Using PBEsol in VASP, we calculated the formation energy, maximum zone-centre phonon frequency without LO shift and minimum optical phonon frequency of 9 crystals of space group P6_3/mmc, and the results are listed below.

| crystal | formation energy (eV/atom) | max. phonon at Γ, no LO shift (cm⁻¹) | min. optical phonon at Γ (cm⁻¹) |
|---|---|---|---|
| NbMnC2 | -0.037 | 655.6 | 134.3 |
| Ni3Sb | -0.182 | 266.6 | 104.4 |
| Ta4SiC3 | -0.631 | 674.6 | 51.7 |
| LiAuGe | -0.397 | 342.9 | 37.6 |
| YAuO2 | -2.305 | 684.0 | 23.8 |
| CuInS2 | -0.375 | 445.2 | 11.8 |
| AlInS3 | -0.762 | 449.8 | -28.2 |
| LiInO2 | -1.702 | 910.5 | -125.6 |
| Li2MgSb | -0.350 | 367.9 | -127.3 |

The table spans formation energy values from -2.305 eV/atom for YAuO2 up to -0.037 eV/atom for NbMnC2. In most cases, the crystals with a higher formation energy show a lower maximum zone-centre phonon frequency without LO shift. Exceptions exist. For NbMnC2, the formation energy is -0.037 eV/atom and the maximum zone-centre phonon frequency without LO shift 655.6 cm⁻¹, for LiAuGe they are -0.397 eV/atom and 342.9 cm⁻¹, so the formation energy of NbMnC2 is higher while its maximum zone-centre phonon frequency without LO shift is higher.

When a phonon frequency in this table is negative, read it as imaginary. That is a sign the structure does not hold in this form.